We calculated the effective hole mass, band gap and effective electron mass of 8 crystals that contain tin with r2SCAN in GPAW, and the results are listed below.

| crystal | structure | hole mass (mₑ) | band gap (eV) | electron mass (mₑ) |
|---|---|---|---|---|
| SnTe | P6_3/mmc | 0.086 | 0.471 | 1.153 |
| TiGeSn2O8 | Cmm2 | 1.567 | 2.361 | 1.062 |
| Zr2SiSnO8 | Imm2 | 1.737 | 3.133 | 0.582 |
| TiSn3Se2S6 | C2 | 0.608 | 0.500 | 0.480 |
| ZrSnPb2O6 | I4/m | 0.862 | 2.752 | 0.322 |
| MgCdSn2O6 | R3 | 2.224 | 2.447 | 0.260 |
| SiSn3O8 | C2/m | 1.527 | 2.153 | 0.255 |
| K2Sn2Se5 | C2/c | 1.023 | 1.277 | 0.252 |

No crystal here goes above the band gap of Zr2SiSnO8, which is 3.133 eV, or below that of SnTe, which is 0.471 eV. As a rule of thumb, the band gap tends to be larger where the effective hole mass is larger. There are exceptions. TiGeSn2O8 goes against this: its effective hole mass is larger than that of ZrSnPb2O6 (1.567 mₑ against 0.862 mₑ), yet its band gap is smaller (2.361 eV against 2.752 eV). On average, the band gap is 2.569 eV for the 5 crystals that contain oxygen and 0.749 eV for the rest.